We calculate the defect formation energy, maximum shift of a host atom and density of states near the Fermi level of 18 titanium vacancies with PBEsol in the unnamed plane-wave code, and the following table reports the results.

```
crystal    crystal structure                                                defect  defect formation energy (eV)  max. shift of a host atom (Å)  DOS within 0.4 eV of the Fermi level (states/eV per atom)
TiB2                  P6/mmm                          Ti vacancy, cell of 23 atoms                          2.56                          0.009                                                       0.19
Ti2CN                   R-3m                          Ti vacancy, cell of 27 atoms                          6.22                          0.094                                                       0.22
Ti3CN2                  C2/m            Ti vacancy (site 1 of 4), cell of 35 atoms                          4.63                          0.103                                                       0.28
ZrHfTiN3                Imm2                          Ti vacancy, cell of 29 atoms                          2.69                          0.157                                                       0.29
TiTaSi4                 F222                          Ti vacancy, cell of 47 atoms                          4.00                          0.142                                                       0.29
TiNbSi4                 Amm2                          Ti vacancy, cell of 29 atoms                          2.18                          0.177                                                       0.32
HfTi2N3                P-3m1                          Ti vacancy, cell of 23 atoms                          3.70                          0.095                                                       0.33
Ti2VCN2                 P3m1            Ti vacancy (next to 6 N), cell of 23 atoms                          3.94                          0.117                                                       0.35
TiAl5Co               P4/mmm                          Ti vacancy, cell of 27 atoms                          1.63                          0.042                                                       0.39
Ti2Si3Ge                  C2  Ti vacancy (next to 2 Ge and 8 Si), cell of 35 atoms                          3.83                          0.180                                                       0.41
Ti4Al2WC3                R3m            Ti vacancy (site 3 of 4), cell of 39 atoms                          5.84                          0.065                                                       0.47
HfTiN                   Cmmm                          Ti vacancy, cell of 23 atoms                          3.72                          0.132                                                       0.56
HfTi7N4                 Amm2            Ti vacancy (site 3 of 4), cell of 23 atoms                          4.17                          0.100                                                       0.61
ZrTi2Ga4              I4/mmm                          Ti vacancy, cell of 27 atoms                          2.28                          0.084                                                       0.68
TiAlNi2              Heusler                          Ti vacancy, cell of 31 atoms                          2.88                          0.050                                                       0.77
TiMo                    Cmmm                          Ti vacancy, cell of 31 atoms                          2.84                          0.130                                                       1.07
TiNbCo4                F-43m                          Ti vacancy, cell of 23 atoms                          2.93                          0.243                                                       1.42
Ti                       fcc                          Ti vacancy, cell of 35 atoms                          2.14                          0.045                                                       1.62
```

The maximum shift of a host atom does not follow the defect formation energy in any evident way here. For the 3 crystals that contain silicon, the maximum shift of a host atom averages 0.166 Å. The remaining crystals average 0.098 Å.